Maximum zone-centre phonon frequency without LO shift and lattice parameter a of crystals with the half-Heusler structure

Calculations with MACE-MPA-0 in MACE were carried out for 12 crystals with the half-Heusler structure, and the resulting maximum zone-centre phonon frequency without LO shift and lattice parameter a are tabulated below.

```
crystal	max. phonon at Γ, no LO shift (cm⁻¹)	a (Å)
TiTaSi	310.33	6.038
LiAlGe	309.59	5.994
RuWSi	266.17	5.853
NiIrSi	229.80	5.560
NbRuSb	229.53	6.181
ZrCoBi	222.24	6.211
ZnAlAu	218.01	6.078
NiReGe	193.82	5.645
ScPdSn	175.39	6.447
YPdSn	136.80	6.696
RbNaSe	114.23	7.614
LaPdSn	111.25	6.924
```

The largest lattice parameter a in the table is found for RbNaSe (7.614 Å), the smallest for NiIrSi (5.560 Å). Where the lattice parameter a is larger, the maximum zone-centre phonon frequency without LO shift is usually lower. TiTaSi does not follow this tendency. Compared with NiIrSi, it has the larger lattice parameter a (6.038 Å against 5.560 Å), but the higher maximum zone-centre phonon frequency without LO shift (310.33 cm⁻¹ against 229.80 cm⁻¹).